## Transverse speed of sound, elastic constant C12 and volume per atom in crystals with the rock-salt structure

This entry collects transverse speed of sound, elastic constant C12 and volume per atom for 8 crystals with the rock-salt structure. None of the values is measured: I calculated all of them in UPET with PET-OMat-S.

| crystal | transverse speed of sound (km/s) | C12 (GPa) | volume per atom (Å³) |
|---|---|---|---|
| YSe | 1.7 | 22.3 | 23.999 |
| MgSe | 3.2 | 35.5 | 20.879 |
| AlAs | 3.0 | 35.8 | 18.700 |
| HfAs | 2.2 | 37.3 | 19.897 |
| HfP | 2.8 | 37.3 | 17.947 |
| PbO | 1.9 | 56.1 | 18.201 |
| AlS | 2.6 | 60.2 | 17.668 |
| HfN | 3.1 | 120.9 | 11.650 |

On the whole, the volume per atom is smaller where the elastic constant C12 is higher. HfAs has a higher elastic constant C12 than AlAs (37.3 GPa against 35.8 GPa), yet its volume per atom is larger: 19.897 Å³ against 18.700 Å³. The highest elastic constant C12 in the table belongs to HfN (120.9 GPa), the lowest to YSe (22.3 GPa).